# Calculated volume per atom, minimum optical phonon frequency and elastic constant C13 for crystals that contain titanium

The table below lists the volume per atom, minimum optical phonon frequency and elastic constant C13 of 9 crystals that contain titanium, all calculated with MACE-MPA-0+D3(BJ) in MACE.

```
crystal     structure  volume per atom (Å³)  min. optical phonon at Γ (cm⁻¹)  C13 (GPa)
Zr2TiSiO8         I-4                  10.6                           118.93        132
Ba2SrTi3O9      P-3m1                  12.6                          −161.05         99
Ba2SrTi3O9       P3m1                  12.7                           100.71         46
TiSnS4           P3m1                  20.6                            32.37         14
ZrTi2S6         P-3m1                  20.1                            22.43         14
TiSn2SeS5        P3m1                  21.7                            24.09         10
TiSnSeS3         P3m1                  21.6                            29.12          7
TiSnSe2S2        P3m1                  22.3                            19.94          7
TiPbTeO2       P4/mmm                  18.0                          −441.25         −8
```

The elastic constant C13 ranges from −8 GPa for TiPbTeO2 up to 132 GPa for Zr2TiSiO8. The elastic constant C13 and the volume per atom are broadly linked in an inverse way, in that crystals with a higher elastic constant C13 mostly show a smaller volume per atom. One exception is TiSn2SeS5. Its elastic constant C13 of 10 GPa is higher than the −8 GPa of TiPbTeO2, but its volume per atom, at 21.7 Å³, is larger than that of TiPbTeO2, at 18.0 Å³. Of the crystals in the table, 5 contain sulfur. Their mean elastic constant C13 is 10 GPa, against 67 GPa for the others.

The table gives the phonon frequencies of the structure. Where a frequency appears with a minus sign, it is in fact imaginary, and the structure in this form is unstable. It is worth keeping in mind that such calculations cannot tell whether every one of these crystals can be produced. Some of them are known only from theory.